Here are 10 point defects in crystals that contain oxygen, each with its maximum shift of a host atom, maximum gap near the Fermi level and defect formation energy. The numbers come from calculations with PBEsol, run in the unnamed plane-wave code.

| crystal | crystal structure | defect | max. shift of a host atom (Å) | max. gap near the Fermi level (eV) | defect formation energy (eV) |
|---|---|---|---|---|---|
| Ti2ZnCdO6 | R3 | Zn-on-Cd antisite, cell of 40 atoms | 0.2 | 3.11 | -0.472 |
| CdHClO | P6_3mc | Cd interstitial, cell of 33 atoms | 2.2 | 1.07 | 2.209 |
| LaBi2IO4 | P4/mmm | I vacancy, cell of 31 atoms | 0.0 | 0.98 | 2.394 |
| Sc2Si2O7 | C2/m | Sc-on-Si antisite, cell of 33 atoms | 0.4 | 4.45 | 2.696 |
| YScSi2O7 | C2/m | Si interstitial, cell of 45 atoms | 0.9 | 2.33 | 4.391 |
| YSc2InO6 | R3 | In interstitial, cell of 41 atoms | 1.3 | 1.47 | 6.158 |
| GeO2 | P4_2/mnm | O interstitial, cell of 49 atoms | 0.6 | 1.67 | 6.273 |
| MgZnSn2O6 | R3 | Zn vacancy, cell of 39 atoms | 0.2 | 2.16 | 6.425 |
| Al2Ga2SnO8 | C2/m | Ga vacancy, cell of 38 atoms | 0.3 | 2.75 | 10.187 |
| La2Ti2O7 | Fd-3m | Ti vacancy, cell of 43 atoms | 0.3 | 2.60 | 15.900 |

Of all the crystals here, the Cd interstitial in CdHClO has the largest maximum shift of a host atom, at 2.2 Å. The I vacancy in LaBi2IO4 has the smallest, at 0.0 Å. The maximum gap near the Fermi level and the maximum shift of a host atom do not follow each other in any obvious way.